The table below lists the bulk modulus and shear modulus of 18 crystals of three elements, calculated with MACE-MPA-0 in MACE 0.3.16.

| crystal | structure | bulk modulus (GPa) | shear modulus (GPa) |
|---|---|---|---|
| Hf3CrN4 | Pm-3m | 243 | 107.00 |
| FeNi6Pt | Fm-3m | 216 | 95.11 |
| Fe2Ni3Pt | P4/mmm | 194 | 78.66 |
| IrWO4 | I4_1md | 233 | 74.01 |
| NbAlO4 | C2/m | 162 | 71.64 |
| MnFe2Pd9 | P4/mmm | 160 | 71.29 |
| NiPdSi2 | Pmn2_1 | 159 | 66.62 |
| TiCrC | R3m | 161 | 54.58 |
| GeSn3C2 | Cm | 91 | 29.27 |
| NiIrSn4 | P4/mmm | 89 | 27.51 |
| Sr3PN | Pm-3m | 40 | 23.92 |
| SnPb6Se7 | I4/mmm | 44 | 21.51 |
| LuBiO3 | P3m1 | 144 | 21.16 |
| SrEuGa8 | C2/m | 43 | 20.37 |
| In2CdS4 | I-4 | 31 | 16.96 |
| CdPb2Te3 | P-3m1 | 41 | 15.50 |
| Mg14InSb | P-6m2 | 39 | 15.37 |
| Ba3Ca3Hg4 | Amm2 | 22 | 8.51 |

The highest bulk modulus in the table is found for Hf3CrN4 (243 GPa), and the lowest bulk modulus for Ba3Ca3Hg4 (22 GPa). Where a crystal has a higher bulk modulus than another, its shear modulus is in most cases higher as well. Exceptions exist, such as LuBiO3 compared with NiIrSn4. The bulk modulus of LuBiO3 (144 GPa) is higher than that of NiIrSn4 (89 GPa), but its shear modulus (21.16 GPa) is lower than 27.51 GPa. When only the 3 crystals that contain iron are considered, the mean bulk modulus is 190 GPa. The rest average 103 GPa.